Below are 7 films with (100) faces with their work function and density of states near the Fermi level. The values come from LDA calculations run in GPAW. The structures come from an earlier relaxation with PBEsol.

\begin{tabular}{lrrrr}
\hline
crystal & crystal structure & film & work function (eV) & DOS within 0.2 eV of the Fermi level (states/eV per atom) \\
\hline
Pd2SiGe(100) & P2\_1 & 9.8 Å & 4.8 & 0.3 \\
PtSi(100) & – & 8 Å, Si at the surface & 5.2 & 0.4 \\
V3B4(100) & Immm & 7.4 Å & 4.8 & 0.4 \\
Li4Mg(100) & C2/m & 13.7 Å & 2.9 & 0.5 \\
TiWSi2Ge2(100) & C2 & 6.2 Å & 4.6 & 0.7 \\
Co2C(100) & Pnnm & 10.7 Å & 4.5 & 1.2 \\
Ta2NbW3(100) & – & 10 Å, Nb at the surface & 4.2 & 1.3 \\
\hline
\end{tabular}

The density of states near the Fermi level is highest for Ta2NbW3(100), at 1.3 states/eV per atom, and lowest for Pd2SiGe(100), at 0.3 states/eV per atom. Where the work function is larger, the density of states near the Fermi level is mostly lower. Not every crystal fits. Co2C(100) has the larger work function (4.5 eV, against 2.9 eV for Li4Mg(100)) but the higher density of states near the Fermi level (1.2 states/eV per atom, against 0.5 states/eV per atom). Of the crystals listed, 3 contain silicon. Their mean density of states near the Fermi level is 0.5 states/eV per atom, while the remaining crystals average 0.8 states/eV per atom.